We calculated the formation energy and lattice parameter a of 9 crystals of space group Pmmn. The method was PBE+D3(BJ), and the program was GPAW 26.7.0.

```
crystal	formation energy (eV/atom)	a (Å)
GaSBr	-0.82	3.5499
TiIN	-1.33	3.5059
TaWSe4	-0.68	3.3463
ZrMoS4	-1.15	3.3160
NbWS4	-1.07	3.2300
WMoS4	-0.99	3.1514
CuTe	-0.02	3.1313
CuSe	-0.02	2.7920
CuS	-0.01	2.6662
```

In this table, the lattice parameter a mostly falls as the formation energy rises. A few crystals may depart from this. An example against the trend is GaSBr. Its formation energy of -0.82 eV/atom exceeds the -1.15 eV/atom of ZrMoS4. Its lattice parameter a of 3.5499 Å is nonetheless larger than that of ZrMoS4, which is 3.3160 Å. The tendency also fails for TaWSe4 compared with NbWS4. The formation energy is -0.68 eV/atom for TaWSe4 and -1.07 eV/atom for NbWS4, so TaWSe4 has the higher formation energy. The lattice parameter a is 3.3463 Å for TaWSe4 and 3.2300 Å for NbWS4, so that of TaWSe4 is larger. Averaged over the 3 crystals that contain copper, the formation energy is -0.02 eV/atom. Averaged over the rest, it is -1.01 eV/atom.